Listed below are the calculated formation energy, volume per atom and density of 13 crystals of space group P6_3/mmc. The calculations were done with optB88-vdW in CP2K 2026.2.

\begin{tabular}{lrrr}
\hline
crystal & formation energy (eV/atom) & volume per atom (Å³) & density (g/cm³) \\
\hline
CaIn2 & -0.467 & 27.76 & 5.38 \\
Ir3W & -0.357 & 14.73 & 21.43 \\
PtS2 & -0.019 & 18.83 & 7.62 \\
MoS2 & -1.067 & 18.52 & 4.78 \\
TaS2 & -1.311 & 19.68 & 6.89 \\
CaGa2 & -0.573 & 21.68 & 4.58 \\
Li2CuSb & -0.425 & 18.72 & 4.42 \\
Ti2CS & -1.466 & 12.59 & 4.61 \\
HfSe2 & -1.242 & 25.78 & 7.22 \\
ReTe2 & 0.238 & 27.81 & 8.78 \\
NaAuTe & -0.508 & 27.58 & 6.98 \\
SiS2 & -0.214 & 18.38 & 2.78 \\
LiTaSe2 & -1.046 & 18.35 & 7.82 \\
\hline
\end{tabular}

In this table, the volume per atom and the formation energy show no clear relation to each other. The formation energy ranges from -1.466 eV/atom for Ti2CS to 0.238 eV/atom for ReTe2. MoS2 and SiS2 have nearly the same volume per atom (18.52 Å³ and 18.38 Å³), but their formation energy differs clearly: -1.067 eV/atom for MoS2 and -0.214 eV/atom for SiS2.